# Computed density, formation energy and density of states near the Fermi level of crystals of space group P3m1

This table covers 9 crystals of space group P3m1. Their density, formation energy and density of states near the Fermi level were obtained from calculations with PBEsol in the unnamed code.

```
crystal	density (g/cm³)	formation energy (eV/atom)	DOS within 0.2 eV of the Fermi level (states/eV per atom)
SiGe2Sn3	5.23	0.07	0.025
TaNb3CN3	8.18	-0.64	0.349
HfNbAlN3	9.21	-1.38	0.180
NbSi3C4	4.17	-0.05	0.321
In4PN3	6.27	0.07	0.087
HfTiNbN3	9.59	-1.65	0.379
Al6NiCuPt2	7.45	-0.72	0.202
ZrMo3CN3	8.62	-0.70	0.376
TaSi4C5	5.30	-0.10	0.282
```

Of all entries, the highest density belongs to HfTiNbN3 (9.59 g/cm³) and the lowest density to NbSi3C4 (4.17 g/cm³). A higher formation energy tends to go with a lower density, although not in every case. One departure from the trend concerns In4PN3 and NbSi3C4. The formation energy is 0.07 eV/atom for In4PN3 and -0.05 eV/atom for NbSi3C4, while the density is 6.27 g/cm³ and 4.17 g/cm³ respectively, so the density of In4PN3 is higher.